Table of lattice parameter c and density for crystals of space group I4/mmm that contain cobalt

Listed below are 10 crystals of space group I4/mmm that contain cobalt and their lattice parameter c and density, each computed in GPAW with LDA.

| crystal | c (Å) | density (g/cm³) |
|---|---|---|
| Al2Co | 8.22 | 5.1 |
| YCo2B2 | 9.17 | 6.8 |
| ScCo2Si2 | 9.46 | 5.6 |
| HfCo2Si2 | 9.46 | 9.2 |
| ZrCo2Si2 | 9.52 | 6.8 |
| YCo2Si2 | 9.60 | 6.3 |
| YCo2Ge2 | 9.91 | 7.9 |
| CaCo2Ge2 | 10.11 | 6.6 |
| Co3NiSi8 | 10.60 | 5.2 |
| BaCo2As2 | 12.73 | 7.3 |

The lattice parameters c range from 8.22 Å for Al2Co to 12.73 Å for BaCo2As2. When the lattice parameter c is compared with the density across the table, no systematic trend emerges. For Al2Co and Co3NiSi8, the densities agree closely (5.1 g/cm³ and 5.2 g/cm³), while the lattice parameter c is 8.22 Å for the first and 10.60 Å for the second.